Each of the 9 films with (11-20) faces that contain arsenic below appears with its band gap, ionisation energy and electron affinity, computed with r2SCAN in VASP. All calculations use structures relaxed beforehand with PBE.

```
crystal	crystal structure	film	band gap (eV)	ionisation energy (eV)	electron affinity (eV)
Al5AsP4(11-20)	R3m	7.8 Å	1.65	5.93	4.28
Al2AsP(11-20)	P3m1	9.9 Å	2.02	5.84	3.82
Al3AsP2(11-20)	P3m1	9.9 Å	1.24	5.83	4.58
AlGa2As3(11-20)	P3m1	4.1 Å	2.00	5.62	3.62
Al2Ga2InAs5(11-20)	R3m	8.2 Å	1.42	5.37	3.95
Al3SbAs2(11-20)	P3m1	8.3 Å	1.21	5.36	4.15
AlIn2As3(11-20)	P3m1	8.5 Å	1.41	5.33	3.92
Al3Ga2SbAs4(11-20)	R3m	8.2 Å	1.24	5.30	4.06
Al2GaSb2As(11-20)	P3m1	8.6 Å	1.08	5.12	4.04
```

Among these crystals, the largest band gap belongs to Al2AsP(11-20), at 2.02 eV, and the smallest to Al2GaSb2As(11-20), at 1.08 eV. In general, a higher ionisation energy goes with a larger band gap in this table, though not in every case. One case against the tendency: Al3AsP2(11-20), with a higher ionisation energy than Al2Ga2InAs5(11-20) (5.83 eV against 5.37 eV), has a band gap of 1.24 eV, which is smaller than the 1.42 eV of Al2Ga2InAs5(11-20). Al2AsP(11-20) and Al3AsP2(11-20) have nearly the same ionisation energy (5.84 eV and 5.83 eV) but clearly different values of band gap (2.02 eV and 1.24 eV). A mean band gap of 1.18 eV holds for the 3 crystals that contain antimony, against 1.62 eV for all others.